### Crystals of space group P4/mmm that contain indium and their calculated density of states near the Fermi level and Fermi velocity

The table lists the density of states near the Fermi level and Fermi velocity of 16 crystals of space group P4/mmm that contain indium, as calculated with PBEsol in GPAW.

```
crystal  DOS within 0.2 eV of the Fermi level (states/eV per atom)  mean Fermi velocity (×10⁵ m/s)
Li2InSb                                                       0.29                          10.354
GaInAs2                                                       0.37                           9.221
InPbTe2                                                       0.41                           5.660
InAs                                                          0.51                          10.950
InPbSe2                                                       0.32                           6.006
InTlP2                                                        0.37                           8.411
InTlAs2                                                       0.40                           7.973
InPbO2                                                        0.31                           5.024
ZrZn2In                                                       0.34                           6.138
InPbS2                                                        0.29                           6.269
Sc2InCo                                                       0.50                           4.310
MgIn                                                          0.39                          12.936
InCuPb2                                                       0.41                           9.808
NaInO                                                         0.22                           5.531
In2SbN                                                        0.57                           5.387
InAg2Sb                                                       0.36                           9.467
```

Among the crystals listed, In2SbN has the highest density of states near the Fermi level, at 0.57 states/eV per atom, and NaInO the lowest, at 0.22 states/eV per atom. The Fermi velocity and the density of states near the Fermi level do not appear to be related in any clear way here. In the series InPbO2 0.31 states/eV per atom, InPbS2 0.29 states/eV per atom, InPbSe2 0.32 states/eV per atom, InPbTe2 0.41 states/eV per atom, a single element is replaced by the next one down its group, but the density of states near the Fermi level does not change in one direction throughout.